For 12 crystals of space group Pm-3m, the elastic constant C12 and mean nearest-neighbour distance were calculated with PET-MAD-S 1.6 in UPET. The results are given in the following table.

| crystal | C12 (GPa) | mean nearest-neighbour distance (Å) |
|---|---|---|
| LaB6 | 40.93 | 1.883 |
| Ta3WC4 | 101.31 | 2.216 |
| Hf4BC3 | 77.47 | 2.341 |
| Ca3NF3 | 31.13 | 2.395 |
| Sc3PbC | 38.23 | 2.462 |
| BaSr3F8 | 45.03 | 2.537 |
| Y3PbC | 39.04 | 2.660 |
| La3PbC | 35.98 | 2.817 |
| Sr3BiN | 20.91 | 2.827 |
| Lu4Sb3P | 16.90 | 2.956 |
| Te | 26.43 | 3.189 |
| Ba3GeSe4 | 15.43 | 3.229 |

The highest elastic constant C12 in the table belongs to Ta3WC4 (101.31 GPa). The lowest belongs to Ba3GeSe4 (15.43 GPa). In general, crystals with a higher elastic constant C12 have a smaller mean nearest-neighbour distance, although the relation is not strict. The tendency is not followed by Y3PbC and Ca3NF3. Here Y3PbC has the higher elastic constant C12, 39.04 GPa compared with 31.13 GPa, while its mean nearest-neighbour distance of 2.660 Å is larger than the value of 2.395 Å for Ca3NF3. Where only one element changes, moving down a group of the periodic table, the elastic constant C12 does not change in one direction throughout: Sc3PbC 38.23 GPa, Y3PbC 39.04 GPa, La3PbC 35.98 GPa. Averaged over the 5 crystals that contain carbon, the elastic constant C12 is 58.41 GPa. For the others, the average is 28.11 GPa.